The density and mean nearest-neighbour distance of crystals of space group C2/m

Using GPAW 26.7.0 at the PBEsol level, we calculated the density and mean nearest-neighbour distance of 10 crystals of space group C2/m. The table summarizes the results. Mean atomic masses follow from the composition and are not outputs of the calculations.

| crystal | mean atomic mass (u) | density (g/cm³) | mean nearest-neighbour distance (Å) |
|---|---|---|---|
| MgZn2O3 | 33.84 | 5.85 | 2.117 |
| CaMgCdO3 | 37.46 | 4.41 | 2.130 |
| AlIn2Cu3O6 | 45.27 | 6.07 | 1.904 |
| TiIr3O8 | 62.71 | 9.90 | 1.955 |
| TiNb2VSe8 | 76.37 | 6.22 | 2.508 |
| Ge4Te2SeS | 82.09 | 5.99 | 2.777 |
| Cd2SeS | 83.96 | 6.65 | 2.671 |
| SiSn3Se8 | 84.67 | 5.76 | 2.553 |
| Ta4MoC5 | 87.98 | 13.50 | 2.182 |
| In2Ag2Au3Bi3 | 166.32 | 11.66 | 2.823 |

The largest mean nearest-neighbour distance belongs to In2Ag2Au3Bi3 (2.823 Å), the smallest to AlIn2Cu3O6 (1.904 Å). Crystals with a larger mean nearest-neighbour distance tend to have a higher mean atomic mass as well. The trend does not hold for Ge4Te2SeS and Ta4MoC5. Although the mean nearest-neighbour distance of Ge4Te2SeS is larger (2.777 Å versus 2.182 Å), its mean atomic mass, 82.09 u, is lower than that of Ta4MoC5, 87.98 u. The comparison of MgZn2O3 with AlIn2Cu3O6 shows the same kind of deviation, as MgZn2O3 has a larger mean nearest-neighbour distance, 2.117 Å compared with 1.904 Å, and nevertheless a lower mean atomic mass, 33.84 u compared with 45.27 u.